# Data on crystals of three elements: density, volume per atom and elastic constant C12

Below are the density, volume per atom and elastic constant C12 of 12 crystals of three elements. All values come from SG4 calculations run in VASP.

| crystal | structure | density (g/cm³) | volume per atom (Å³) | C12 (GPa) |
|---|---|---|---|---|
| Ga2In5Sb7 | R3m | 5.661 | 32.8 | 32 |
| Ga2TeS2 | I4_1md | 4.415 | 24.9 | 12 |
| Sc2GaAg | P4/mmm | 5.846 | 19.0 | 30 |
| Sc2AlGa | P4/mmm | 4.177 | 18.5 | 0 |
| Sc2ZnGa | P4/mmm | 5.153 | 18.1 | 9 |
| Sc2GaCu | P4/mmm | 5.267 | 17.6 | 28 |
| Ga2In5N7 | R3m | 6.740 | 14.3 | 101 |
| HfCdN2 | I4_1/amd | 10.618 | 12.5 | 170 |
| Al2CoRu | P4/mmm | 7.221 | 12.3 | 132 |
| MgGeN2 | I-42d | 4.439 | 11.7 | 103 |
| SrGeO3 | cubic perovskite | 6.270 | 11.0 | 111 |
| MgGa2O4 | spinel | 5.178 | 10.4 | 146 |

Where the volume per atom is larger, the elastic constant C12 is mostly lower. Ga2In5Sb7 departs from this pattern relative to Sc2ZnGa. Its volume per atom is larger, 32.8 Å³ against 18.1 Å³, while its elastic constant C12 is higher, 32 GPa against 9 GPa. The elastic constant C12 is highest for HfCdN2 (170 GPa) and lowest for Sc2AlGa (0 GPa). Of the crystals, 8 contain gallium. Their mean elastic constant C12 is 45 GPa, compared with 129 GPa for the remainder.